**Survey of electron affinity and minimum direct gap across films with (110) faces**

Calculations with HSE06@PBE in GPAW provided the electron affinity and minimum direct gap of 16 films with (110) faces, which are presented in the following table. The calculations were performed on structures that had been relaxed with r2SCAN beforehand.

```
crystal	crystal structure	film	electron affinity (eV)	minimum direct gap (eV)
ZnO(110)	zinc blende	11.3 Å	4.694	2.717
BAs(110)	zinc blende	6.8 Å	4.391	2.420
AlAs(110)	zinc blende	8.1 Å	3.899	2.415
BeS(110)	zinc blende	5.2 Å	3.880	3.653
GeSnSe2(110)	Cmc2_1	8.3 Å	3.631	1.307
ZnS(110)	zinc blende	5.7 Å	3.263	3.606
LiGaSe2(110)	I-42d	4.2 Å	3.145	3.646
Si3Ge(110)	Cmcm	6.3 Å, H-capped	3.132	2.075
SiGe2Sn(110)	I-42d	8.4 Å, H-capped	3.113	1.724
SiGe(110)	zinc blende	7.9 Å, H-capped	3.038	1.849
AlN(110)	zinc blende	6.2 Å	2.857	4.001
NaNO2(110)	Imm2	12.1 Å	2.600	4.462
HfO2(110)	I4_1/amd	5.6 Å	2.419	5.506
Na2PtH6(110)	Fm-3m	5.1 Å	1.689	5.268
LiCl(110)	rock salt	10.7 Å	1.327	6.380
RbNaF2(110)	P4/mmm	7.9 Å	0.841	6.330
```

Among the crystals in the table, ZnO(110) has the largest electron affinity, at 4.694 eV, and RbNaF2(110) has the smallest electron affinity, at 0.841 eV. In the majority of cases, the crystals of larger minimum direct gap are those of smaller electron affinity.

One departure from the trend concerns BeS(110) and SiGe(110). With 3.653 eV against 1.849 eV, BeS(110) has the larger minimum direct gap, but its electron affinity (3.880 eV) is larger than that of SiGe(110) (3.038 eV). A further exception concerns ZnO(110) and SiGe2Sn(110): ZnO(110) has the larger minimum direct gap (2.717 eV against 1.724 eV), yet its electron affinity is larger than that of SiGe2Sn(110) (4.694 eV against 3.113 eV). Averaged over the 3 crystals that contain sodium, the electron affinity is 1.710 eV. The remaining crystals average 3.291 eV.